**Calculated maximum atomic spin moment, density and Fermi velocity of crystals of three elements**

The maximum atomic spin moment, density and Fermi velocity in this table belong to 13 crystals of three elements and result from calculations with PBEsol in VASP. The formula alone fixes the mean atomic mass, so this column does not come from the calculations.

| crystal | structure | mean atomic mass (u) | max. spin moment of an atom (μB) | density (g/cm³) | mean Fermi velocity (×10⁵ m/s) |
|---|---|---|---|---|---|
| CrFe2Si | Heusler | 47.94 | 1.371 | 7.548 | 1.058 |
| TbZn2Ga | Heusler | 89.85 | 5.661 | 8.478 | 1.326 |
| TbGaCd2 | Heusler | 113.37 | 5.622 | 8.773 | 1.369 |
| AlCoAg | half-Heusler | 64.59 | 1.221 | 6.516 | 1.876 |
| FeNi2Ge | P4/mmm | 61.47 | 2.069 | 9.127 | 2.050 |
| MnNi2Pd | R3m | 69.69 | 1.953 | 9.839 | 2.093 |
| MnGaRh2 | Heusler | 82.62 | 3.369 | 10.312 | 2.183 |
| Mn2TeSe | P-4m2 | 79.11 | 4.251 | 4.831 | 2.327 |
| Fe2NiSi | F-43m | 49.62 | 2.475 | 7.645 | 2.784 |
| Fe2CuPd | P3m1 | 70.41 | 2.686 | 9.439 | 2.950 |
| Cr2SeS | P3m1 | 53.76 | 3.616 | 4.142 | 3.143 |
| Nb2CoCu | P4/mmm | 77.07 | 1.312 | 8.901 | 3.419 |
| Cr2SbTe | P-6m2 | 88.34 | 2.888 | 7.367 | 3.900 |

This set of crystals shows no clear link between Fermi velocity and density. Split the table into the 3 crystals that contain gallium and the rest. The mean Fermi velocity is 1.626 ×10⁵ m/s in the first group and 2.560 ×10⁵ m/s in the second. The Fermi velocity is highest for Cr2SbTe, at 3.900 ×10⁵ m/s, and lowest for CrFe2Si, at 1.058 ×10⁵ m/s.